### Crystals that contain nitrogen: Debye temperatures

The table lists the Debye temperatures of 14 crystals that contain nitrogen, calculated with PET-MAD-S 1.6 in UPET. Values of the mean atomic mass were obtained from the formula, not from the calculations.

```
crystal    structure  elastic Debye temperature (K)  mean atomic mass (u)
ZrHf4TiN4         Pm                         414.05                 90.91
NbMo3C2N2       P3m1                         664.23                 54.10
W3PN2            R32                         352.52                101.75
ScAl2InN4         Pm                         595.98                 33.72
Al4In2PN5       P3m1                         511.87                 36.55
SrTaNO2       Pmc2_1                         460.96                 62.91
ScGa5N6           Cm                         584.37                 39.80
Al5BP2N4        P3m1                         802.24                 21.97
CdGeN2           R3m                         393.24                 53.26
HfTaNb2N4       P3m1                         630.52                 75.16
Y2ScInN4         R3m                         573.36                 49.20
ScAlGaN3        I4mm                         855.55                 30.61
In4AsN3        P-43m                         318.70                 72.03
ZrTiN2        P4/mmm                         707.56                 41.78
```

Crystals with a higher Debye temperature tend to have a lower mean atomic mass, although not without exception. NbMo3C2N2 and Al4In2PN5 do not follow this trend. NbMo3C2N2 has the higher Debye temperature (664.23 K against 511.87 K), but its mean atomic mass is higher (54.10 u against 36.55 u). The same deviation occurs for HfTaNb2N4 relative to CdGeN2. The higher Debye temperature belongs to HfTaNb2N4 (630.52 K vs. 393.24 K), but its mean atomic mass is higher (75.16 u vs. 53.26 u).